### Films that contain zirconium: mean nearest-neighbour distance and density of states near the Fermi level

Here we look at 15 films that contain zirconium. Their mean nearest-neighbour distance and density of states near the Fermi level were calculated with PBEsol in VASP 6.6.1 and are given in the table.

| crystal | crystal structure | film | mean nearest-neighbour distance (Å) | DOS within 0.2 eV of the Fermi level (states/eV per atom) |
|---|---|---|---|---|
| ZrRu(110) | – | 11 Å, Ru at the surface | 2.7351 | 0.679 |
| Zr3Hf3SiC2N3(010) | Cm | 5.0 Å | 2.1452 | 0.394 |
| Zr3Ti(10-10) | – | 11 Å, Ti at the surface | 3.0022 | 1.552 |
| ZrOs2(10-10) | P6_3/mmc | 4.5 Å | 2.6238 | 1.253 |
| ZrHfTi2N4(100) | I4/mmm | 6.6 Å | 2.1183 | 0.430 |
| Zr4SN4O(001) | – | 8 Å, S at the surface | 2.1168 | 0.088 |
| Zr2TiTaSi4(100) | – | 7 Å, Ta at the surface | 2.4951 | 0.642 |
| Zr3PbSb2(001) | – | 8 Å, Pb at the surface | 2.9061 | 0.843 |
| ZrHfZn(110) | I4mm | 6.8 Å | 2.7836 | 1.019 |
| ZrTiCo2(110) | – | 8 Å, Zr at the surface | 2.4660 | 0.780 |
| ZrAu2(110) | – | 10 Å, Au at the surface | 2.8560 | 0.484 |
| ZrAlC2(110) | P4/mmm | 6.8 Å | 2.1648 | 0.581 |
| Zr2NbN3(10-10) | P-3m1 | 11.0 Å | 2.1380 | 0.455 |
| ZrHfN2(010) | C2/m | 8.0 Å | 2.1586 | 0.563 |
| Zr3GaSb2(001) | – | 8 Å, Ga at the surface | 2.8630 | 0.688 |

The largest mean nearest-neighbour distance belongs to Zr3Ti(10-10) (3.0022 Å). The smallest mean nearest-neighbour distance belongs to Zr4SN4O(001) (2.1168 Å). On the whole, the density of states near the Fermi level goes up with the mean nearest-neighbour distance: where the mean nearest-neighbour distance is larger, the density of states near the Fermi level tends to be higher too. Not every pair fits. ZrAu2(110) has a mean nearest-neighbour distance of 2.8560 Å and ZrTiCo2(110) one of 2.4660 Å, so the mean nearest-neighbour distance of ZrAu2(110) is larger, but the density of states near the Fermi level of ZrAu2(110) is lower: 0.484 states/eV per atom, compared with 0.780 states/eV per atom for ZrTiCo2(110).